The following table gives the substitution energy and change in volume per atom of 18 point defects in crystals that contain oxygen. Every value in it was calculated with MACE-MPA-0 in MACE.

| crystal | crystal structure | defect | substitution energy (eV) | change in volume (%) |
|---|---|---|---|---|
| ScAl2GaO6 | R3 | Zn-doped, cell of 40 atoms | 4.81 | 2.1 |
| Zr2HfSnS2O6 | Fmm2 | Nb-doped, cell of 24 atoms | 2.38 | -1.2 |
| ZnAl2O4 | spinel | Se-doped, cell of 28 atoms | 6.18 | 5.4 |
| SrTiO3 | cubic perovskite | H-doped, cell of 40 atoms | 3.90 | 0.3 |
| Cu2O | Cmme | N-doped, +2.4% biaxial strain in the (110) plane, cell of 24 atoms | 2.75 | -0.1 |
| Ba2ZrO4 | I4/mmm | Sr-doped, cell of 35 atoms | 0.02 | -0.8 |
| LaAlO3 | R-3c | Zn-doped, cell of 70 atoms | 5.14 | 1.4 |
| ZrO2 | P2_1/c | Ti-doped, cell of 24 atoms | 1.40 | -1.7 |
| La2SeO2 | P-3m1 | As-doped, cell of 30 atoms | 2.32 | -0.1 |
| LaYAl2O6 | R32 | Sc-doped, cell of 40 atoms | 1.07 | -0.6 |
| HfO2 | P4_2/nmc | Y-doped, +0.75% biaxial strain in the (001) plane, cell of 24 atoms | 1.99 | 1.4 |
| TiSiO4 | Cmmm | Ga-doped, cell of 24 atoms | 4.77 | 0.7 |
| ZrHfO4 | Pc | Ti-doped, cell of 24 atoms | 1.33 | -2.0 |
| Mg3ZnO4 | Pm-3m | Li-doped, cell of 32 atoms | -0.84 | -0.6 |
| Ba3Zr2HfO9 | P-3m1 | Sr-doped, cell of 30 atoms | 0.13 | -0.7 |
| SiO2 | C2/c | Bi-doped, cell of 24 atoms | 6.91 | 5.8 |
| Hf2CO | R-3m | Ti-doped, cell of 28 atoms | 0.09 | -1.0 |
| PbTiO3 | P4mm | Bi-doped, cell of 30 atoms | 0.65 | 0.4 |

Broadly, I see substitution energy and change in volume per atom rising and falling together here, in the sense that a higher substitution energy tends to come with a larger change in volume per atom. I would point to Nb-doped Zr2HfSnS2O6 and Bi-doped PbTiO3 as a case that goes against this. Although Nb-doped Zr2HfSnS2O6 has the higher substitution energy (2.38 eV, compared with 0.65 eV), its change in volume per atom (-1.2 %) is smaller than that of Bi-doped PbTiO3 (0.4 %). If we sort the table by change in volume per atom, Ti-doped ZrHfO4 comes at one end with -2.0 % and Bi-doped SiO2 at the other with 5.8 %. Every defect considered is neutral, and I measure its energy against the pure elements as the source and sink of atoms.